Computed work function and net spin moment per atom for films that contain cobalt

We calculate work function and net spin moment per atom for 9 films that contain cobalt with PBEsol, running VASP, and list the results below.

```
crystal        crystal structure                     film  work function (eV)  net moment per atom (μB)
Al2CoCu(110)              P4/mmm                    8.1 Å               4.787                     0.058
AlCo(11-20)                 R-3m                    9.4 Å               4.194                     0.358
CoNi6Cu(111)                   –   8 Å, Co at the surface               5.221                     0.667
Co2CuPt(110)                Pmmm                    8.4 Å               5.253                     0.980
CoPt(110)                      –  11 Å, Pt at the surface               5.246                     1.150
Co2Rh(001)                  Immm                   15.4 Å               4.521                     1.335
FeCoCu(010)                    –   8 Å, Cu at the surface               4.807                     1.405
FeCo2Ni2(100)                  –  11 Å, Co at the surface               4.723                     1.470
MnFeCo2(110)                P4mm                    3.4 Å               4.679                     2.435
```

The net spin moment per atom does not follow the work function in any clear way here. The net spin moment per atom is largest for MnFeCo2(110) (2.435 μB) and smallest for Al2CoCu(110) (0.058 μB).